The data cover 8 crystals that contain fluorine. For each one the table gives the band gap and maximum zone-centre phonon frequency without LO shift. We calculated them with PBEsol, using GPAW.

| crystal | band gap (eV) | max. phonon at Γ, no LO shift (cm⁻¹) |
|---|---|---|
| SrZnH2F2 (Cmmm) | 0.6 | 1274 |
| Cs2AgBiF6 (Fm-3m) | 2.5 | 446 |
| Rb2PdF6 (Fm-3m) | 2.2 | 578 |
| LaH2F (P6/mmm) | 2.3 | 1125 |
| KNa2BiF6 (Fm-3m) | 3.3 | 487 |
| SrClF (P4/nmm) | 5.7 | 309 |
| HfMoN2F2 (P-4m2) | 0.0 | 650 |
| Cs2NaBiF6 (Fm-3m) | 4.9 | 452 |

SrClF has the largest band gap in the table, 5.7 eV. HfMoN2F2 has the smallest band gap, 0.0 eV. Crystals with a higher maximum zone-centre phonon frequency without LO shift mostly have a smaller band gap. There are exceptions. Compare SrZnH2F2 and HfMoN2F2. SrZnH2F2 has the higher maximum zone-centre phonon frequency without LO shift, 1274 cm⁻¹ against 650 cm⁻¹. But its band gap is larger, 0.6 eV against 0.0 eV. Cs2AgBiF6 and Cs2NaBiF6 have nearly the same maximum zone-centre phonon frequency without LO shift (446 cm⁻¹ and 452 cm⁻¹). Their band gap differs clearly: 2.5 eV against 4.9 eV. The band gaps here come from PBEsol. They are usually smaller than measured ones.